Work function, density of states near the Fermi level and net spin moment per atom of films that contain iron

The work function, density of states near the Fermi level and net spin moment per atom of 16 films that contain iron were calculated with PBE in SIESTA 5.4.2 and are listed below. Before these calculations, the structures had been relaxed with PBEsol.

```
crystal          crystal structure    film  work function (eV)  DOS within 0.2 eV of the Fermi level (states/eV per atom)  net moment per atom (μB)
Fe3Pd(110)                   Fm-3m   4.1 Å                 4.4                                                      0.945                      2.27
FeCo(001)                     Imma   4.0 Å                 4.6                                                      0.743                      2.26
Fe2Ni(10-11)             CdI2 type   7.9 Å                 4.6                                                      1.090                      2.03
Fe3Ni(111)              Cu3Au type  10.0 Å                 4.7                                                      1.187                      2.02
Fe2CoNi(110)                P4/mmm   8.1 Å                 4.6                                                      0.726                      2.00
FeCo4(100)                    C2/m  10.7 Å                 4.2                                                      0.965                      1.87
Fe2CoO3(001)                I4/mmm  12.6 Å                 3.7                                                      0.577                      1.83
FeCoNi(110)                   I4mm   8.7 Å                 4.3                                                      1.090                      1.70
FeNi3(100)                    Pmmn   6.0 Å                 4.7                                                      1.150                      1.22
FeSb(10-10)              NiAs type   3.4 Å                 4.4                                                      1.119                      1.20
AlFe(110)                CsCl type   4.0 Å                 4.2                                                      0.882                      1.09
RbFe2Bi2(101)               I4/mmm   7.0 Å                 2.7                                                      0.704                      1.02
FeNi2Pd2Pt(100)                 C2   6.5 Å                 5.1                                                      1.137                      0.93
CsFe2SiAs(100)                I4mm   3.7 Å                 3.8                                                      1.062                      0.86
RbFe2As2(101)               I4/mmm   7.2 Å                 3.5                                                      0.755                      0.66
FeGe2(101)                  I4/mcm   7.5 Å                 4.2                                                      0.577                      0.47
```

- Work function: maximum 5.1 eV (FeNi2Pd2Pt(100)), minimum 2.7 eV (RbFe2Bi2(101)).
- Density of states near the Fermi level and work function mostly rise together: a higher density of states near the Fermi level usually means a larger work function.
- CsFe2SiAs(100) and Fe2CoNi(110) go against this. CsFe2SiAs(100) has the higher density of states near the Fermi level (1.062 states/eV per atom against 0.726 states/eV per atom), yet its work function is smaller: 3.8 eV against 4.6 eV.
- For the 6 crystals that contain nickel, the work function averages 4.7 eV. For the remaining crystals it averages 4.0 eV.
- FeCo(001) and RbFe2As2(101): density of states near the Fermi level 0.743 states/eV per atom and 0.755 states/eV per atom, work function 4.6 eV and 3.5 eV. Almost equal in the one, clearly apart in the other.